Calculated distance to the site's neighbours and change in volume per atom of chlorine-doped crystals

The table lists the distance to the site's neighbours and change in volume per atom of 9 chlorine-doped crystals, calculated with PBEsol in Quantum ESPRESSO.

| crystal | crystal structure | defect | mean distance to neighbours (Å) | change in volume (%) |
|---|---|---|---|---|
| Cs2O | Pnnm | Cl-doped, cell of 24 atoms | 3.26 | 14.2 |
| Pb2SeS | P4/mmm | Cl-doped, cell of 32 atoms | 3.15 | 0.8 |
| Y3ScO6 | P3m1 | Cl-doped, cell of 30 atoms | 2.87 | 12.6 |
| AlInCu2O4 | P2/m | Cl-doped, cell of 32 atoms | 2.56 | 3.1 |
| MnO | R-3m | Cl-doped, cell of 28 atoms | 2.49 | 3.3 |
| HfTiN2 | P4/mmm | Cl-doped, +2% biaxial strain in the (001) plane, cell of 32 atoms | 2.43 | 1.1 |
| Mg2ZnO3 | Immm | Cl-doped, cell of 30 atoms | 2.40 | 6.8 |
| Al2O3 | R-3c | Cl-doped, cell of 40 atoms | 2.23 | 5.6 |
| SnSiO4 | Cmmm | Cl-doped, cell of 24 atoms | 2.15 | 7.4 |

Of all entries, Cl-doped Cs2O reaches the largest distance to the site's neighbours (3.26 Å), while Cl-doped SnSiO4 shows the smallest (2.15 Å). Sorting by change in volume per atom leaves the distance to the site's neighbours without a recognizable pattern.